**Table of work function and mean nearest-neighbour distance for films that contain silicon**

Calculations with PBEsol in the unnamed code gave the work function and mean nearest-neighbour distance of 12 films that contain silicon, which are listed in the table.

```json
[
  {"crystal": "PtSi(010)", "crystal structure": "Pnma", "film": "3.6 Å", "work function (eV)": 5.04, "mean nearest-neighbour distance (Å)": 2.43},
  {"crystal": "Pd2Si(10-10)", "crystal structure": "P-62m", "film": "22.4 Å", "work function (eV)": 4.82, "mean nearest-neighbour distance (Å)": 2.43},
  {"crystal": "Fe3NiSi2(010)", "crystal structure": "Amm2", "film": "5.8 Å", "work function (eV)": 4.76, "mean nearest-neighbour distance (Å)": 2.33},
  {"crystal": "W2SiC(11-20)", "crystal structure": "P-6m2", "film": "10.4 Å", "work function (eV)": 4.56, "mean nearest-neighbour distance (Å)": 2.22},
  {"crystal": "YCuAgSi2(100)", "crystal structure": "–", "film": "8 Å, Ag at the surface", "work function (eV)": 4.42, "mean nearest-neighbour distance (Å)": 2.47},
  {"crystal": "SiGe3SnPb2C(010)", "crystal structure": "Amm2", "film": "12.4 Å", "work function (eV)": 4.41, "mean nearest-neighbour distance (Å)": 2.36},
  {"crystal": "WSiGe(0001)", "crystal structure": "P3_212", "film": "8.9 Å", "work function (eV)": 4.40, "mean nearest-neighbour distance (Å)": 2.50},
  {"crystal": "ThCu2Si2(100)", "crystal structure": "P4/nmm", "film": "8.2 Å", "work function (eV)": 4.12, "mean nearest-neighbour distance (Å)": 2.49},
  {"crystal": "ZrTi2NbSi4(100)", "crystal structure": "–", "film": "10 Å, Nb at the surface", "work function (eV)": 4.06, "mean nearest-neighbour distance (Å)": 2.55},
  {"crystal": "TiSiGe(110)", "crystal structure": "F222", "film": "4.2 Å", "work function (eV)": 3.86, "mean nearest-neighbour distance (Å)": 2.50},
  {"crystal": "Y2Sc2Si3(11-20)", "crystal structure": "P-6m2", "film": "9.4 Å", "work function (eV)": 3.75, "mean nearest-neighbour distance (Å)": 2.64},
  {"crystal": "LaCoSi(100)", "crystal structure": "–", "film": "8 Å, Si at the surface", "work function (eV)": 3.06, "mean nearest-neighbour distance (Å)": 2.44}
]
```

- Of all entries, PtSi(010) had the largest work function, at 5.04 eV, and LaCoSi(100) the smallest, at 3.06 eV.
- In most pairs of crystals, the one with the larger mean nearest-neighbour distance had the smaller work function.
- Not every pair followed it. WSiGe(0001) had a larger mean nearest-neighbour distance than LaCoSi(100) (2.50 Å against 2.44 Å), but a work function of 4.40 eV, which was larger than the 3.06 eV of LaCoSi(100).